Crystals that contain indium: band gap, volume per atom, density of states near the Fermi level and Poisson's ratio

Set out below are the band gap, volume per atom, density of states near the Fermi level and Poisson's ratio of 8 crystals that contain indium. Every value was calculated with GPAW, using r2SCAN.

```
crystal     structure  band gap (eV)  volume per atom (Å³)  DOS within 0.2 eV of the Fermi level (states/eV per atom)  Poisson's ratio
Ca2LiIn       Heusler          0.000                  28.7                                                       0.47            0.202
GaIn2Sb2As       Imm2          0.000                  30.5                                                       0.53            0.271
In2AsP         P4/mmm          0.000                  21.8                                                       0.55            0.288
InAs        rock salt          0.000                  22.9                                                       0.54            0.295
Li2InAg         F-43m          0.000                  17.6                                                       0.31            0.308
Mg2MnIn       Heusler          0.000                  20.2                                                       0.49            0.342
Li2InPt         F-43m          0.000                  15.9                                                       0.34            0.357
LiInAg2       Heusler          0.000                  17.7                                                       0.27            0.370
```

The volume per atom and the Poisson's ratio broadly move in opposite directions: where the one is larger, the other is usually lower. Compare GaIn2Sb2As with Ca2LiIn: the volume per atom is larger for GaIn2Sb2As (30.5 Å³, against 28.7 Å³), whereas the Poisson's ratio is higher (0.271, against 0.202). The Poisson's ratio ranges from 0.202 for Ca2LiIn to 0.370 for LiInAg2.